Take 10 crystals of four elements. Their band gap and density, as listed below, were obtained from LDA calculations in VASP. The mean atomic mass is given by the composition. The calculations do not produce it. With LDA, the calculated band gaps usually come out smaller than measured.

```
crystal	band gap (eV)	density (g/cm³)	mean atomic mass (u)
TiSiN2O (Cc)	2.50	2.87	24
TiMnZn2O6 (P4/mmm)	0.00	5.40	33
BaTiV2O8 (I-4m2)	1.44	4.41	35
NaLaTi2O6 (Pmm2)	1.93	5.21	35
LaAl2BiO6 (Imm2)	2.89	7.84	50
VCdBiO6 (P-1)	0.68	6.68	52
Sr2HfRuO6 (P4/mcc)	0.00	7.40	55
Zr2HfWO8 (P-4m2)	0.00	9.01	56
KLaHf2O6 (Pmm2)	3.46	7.87	63
Ti2Ru2AsP (P-6)	0.00	8.06	67
```

Now compare the mean atomic mass with the density. Crystals whose mean atomic mass is higher mostly have a higher density too. This is a tendency, not a strict rule. Not every pair follows this. For BaTiV2O8, the mean atomic mass is 35 u, above the 33 u of TiMnZn2O6. But the density of BaTiV2O8 is 4.41 g/cm³, which is lower than the 5.40 g/cm³ of TiMnZn2O6. Density is mean atomic mass over volume per atom. BaTiV2O8 has the heavier atoms. But its volume per atom is 13.03 Å³, against 10.12 Å³ for TiMnZn2O6. That difference is big enough to make BaTiV2O8 less dense than TiMnZn2O6. Look at the 5 crystals that contain titanium. On average their density is 5.19 g/cm³. For the rest it is 7.76 g/cm³.